**Mean nearest-neighbour distance and surface energy of films with (11-20) faces**

We consider 9 films with (11-20) faces. Their mean nearest-neighbour distance and surface energy were calculated with UPET 0.3.1 at the PET-OMat-S level and are listed below.

```
crystal            crystal structure    film  mean nearest-neighbour distance (Å)  surface energy (J/m²)
Y2MgC2(11-20)                  P-6m2   3.7 Å                               2.3700                    0.7
Ni2PtSi4(11-20)                 R-3m   7.3 Å                               2.3023                    1.4
AlAs(11-20)                 wurtzite   8.0 Å                               2.4450                    0.6
Al2BAs3(11-20)                  P3m1   5.8 Å                               2.2219                    0.5
GePb3C2(11-20)                  P3m1   8.0 Å                               2.3333                    0.5
GaAlSb2(11-20)                   R3m   8.7 Å                               2.6818                    0.5
Nb2C(11-20)                CdI2 type  12.5 Å                               2.1584                    2.9
Ga2In3As4P(11-20)                R3m   4.2 Å                               2.4867                    0.4
AlWN2(11-20)                    P3m1   7.5 Å                               1.8920                    1.5
```

The surface energy is highest for Nb2C(11-20), at 2.9 J/m², and lowest for Ga2In3As4P(11-20), at 0.4 J/m². As the mean nearest-neighbour distance increases, the surface energy mostly decreases. An exception is Y2MgC2(11-20). Its mean nearest-neighbour distance of 2.3700 Å exceeds the 2.2219 Å of Al2BAs3(11-20), but its surface energy, 0.7 J/m², is higher than that of Al2BAs3(11-20), 0.5 J/m². Of the crystals in the table, 3 contain arsenic. Their mean surface energy is 0.5 J/m², and that of the others 1.2 J/m².